The table below gives the band gap, ionisation energy and electron affinity of 12 films with (001) faces that contain oxygen, which I calculated with PBE0@PBE in GPAW. Structural relaxation was done separately, with r2SCAN, before these runs.

| crystal | crystal structure | film | band gap (eV) | ionisation energy (eV) | electron affinity (eV) |
|---|---|---|---|---|---|
| CsClO4(001) | F-43m | 4.0 Å | 7.8 | 8.57 | 0.7 |
| HfO2(001) | Pbca | 15.2 Å | 6.3 | 8.81 | 2.5 |
| YNbO4(001) | P2/c | 10.5 Å | 6.3 | 8.76 | 2.5 |
| MgO(001) | rock salt | 10.5 Å | 5.9 | 6.89 | 1.0 |
| HfSnO4(001) | P2_1/c | 5.3 Å | 5.0 | 8.51 | 3.5 |
| Hf2N2O(001) | C2/c | 7.2 Å | 5.0 | 8.14 | 3.2 |
| LaLuO3(001) | P2_1/m | 13.3 Å | 4.9 | 5.67 | 0.8 |
| MgGeO2(001) | Pnma | 5.0 Å | 4.8 | 7.08 | 2.3 |
| SiO2(001) | C2/c | 10.3 Å | 4.7 | 8.46 | 3.7 |
| AgReO4(001) | I4_1/a | 8.7 Å | 4.5 | 8.92 | 4.4 |
| SiGeO4(001) | P-42_1m | 11.2 Å | 3.7 | 8.13 | 4.4 |
| SnO2(001) | P4_2/mnm | 8.0 Å | 2.9 | 8.17 | 5.3 |

At the top end of electron affinity is SnO2(001) with 5.3 eV. At the bottom end is CsClO4(001) with 0.7 eV. Where the band gap is larger, the electron affinity tends to be smaller. The tendency does not hold for HfO2(001) and LaLuO3(001). Although HfO2(001) has the larger band gap, 6.3 eV compared with 4.9 eV, its electron affinity of 2.5 eV is larger than the 0.8 eV of LaLuO3(001). There is a further exception in my results. For HfSnO4(001) I obtain a band gap of 5.0 eV and an electron affinity of 3.5 eV, whereas for MgGeO2(001) the values are 4.8 eV and 2.3 eV. So HfSnO4(001) has the larger band gap, yet its electron affinity is larger than that of MgGeO2(001).